We used the unnamed code with PBE0 to calculate the gap between filled and empty levels and maximum atomic spin moment of 15 point defects in crystals that contain oxygen. The table shows the values. Structural relaxation had been done with PBEsol before these calculations.

| crystal | crystal structure | defect | gap between filled and empty levels (eV) | max. spin moment of an atom (μB) |
|---|---|---|---|---|
| MgZn2O3 | I-4m2 | Fe-doped, −2.4% biaxial strain in the (001) plane, cell of 54 atoms | 1.037 | 3.2 |
| MgZn7O8 | P3m1 | P-doped, cell of 48 atoms | 0.000 | 0.3 |
| LuAsO4 | I4_1/amd | Ge-doped, cell of 48 atoms | 1.260 | 0.2 |
| WPbO4 | I4_1/a | P-doped, cell of 24 atoms | 1.839 | 0.3 |
| Ta3NbO10 | Amm2 | N-doped, cell of 28 atoms | 3.084 | 0.6 |
| Y2TaNbO8 | C2 | middle pair of N dopants, cell of 24 atoms | 2.620 | 1.3 |
| KLaRu2O6 | Amm2 | Ta-doped, cell of 30 atoms | 1.191 | 1.2 |
| SiGeO4 | Cmmm | F interstitial, cell of 25 atoms | 4.377 | 0.6 |
| ZrSiO4 | Imm2 | 25% Sb, −1.5% biaxial strain in the (110) plane | 2.764 | 0.2 |
| Mg3Zn2O5 | R-3m | Mg vacancy (site 1 of 2), cell of 39 atoms | 0.000 | 0.2 |
| Al2GaInO6 | Cm | Pb-doped, cell of 40 atoms | 1.535 | 0.2 |
| HfO2 | P2_1/c | Hf vacancy, cell of 23 atoms | 0.000 | 0.8 |
| Sc2TiSiO7 | Cm | Sc vacancy, cell of 32 atoms | 1.917 | 0.5 |
| PbO2 | Pbcn | Pb vacancy, cell of 23 atoms | 1.268 | 0.9 |
| HfSnO4 | P-42_1m | Hf vacancy, cell of 47 atoms | 1.159 | 0.7 |

The maximum atomic spin moment and the gap between filled and empty levels show no clear relation in this table.